**Calculated density and lattice parameter a of crystals of space group Pa-3**

For 10 crystals of space group Pa-3 we compute the density and lattice parameter a with AM05 in SIESTA 5.4.2. The table gives the values.

| crystal | density (g/cm³) | a (Å) |
|---|---|---|
| AlAs | 3.97 | 6.985 |
| RuSe2 | 8.13 | 5.959 |
| RuTe2 | 8.98 | 6.412 |
| ZnO2 | 5.57 | 4.879 |
| FeS2 | 5.26 | 5.332 |
| RuS2 | 6.27 | 5.593 |
| AlSb | 4.60 | 7.543 |
| MnS2 | 4.90 | 5.445 |
| NbAs2 | 6.42 | 6.310 |
| NiS2 | 4.83 | 5.527 |

We find no clear connection between the density and the lattice parameter a here. Along the series RuS2 6.27 g/cm³, RuSe2 8.13 g/cm³, RuTe2 8.98 g/cm³, where only one element moves down its group, the density rises at each step.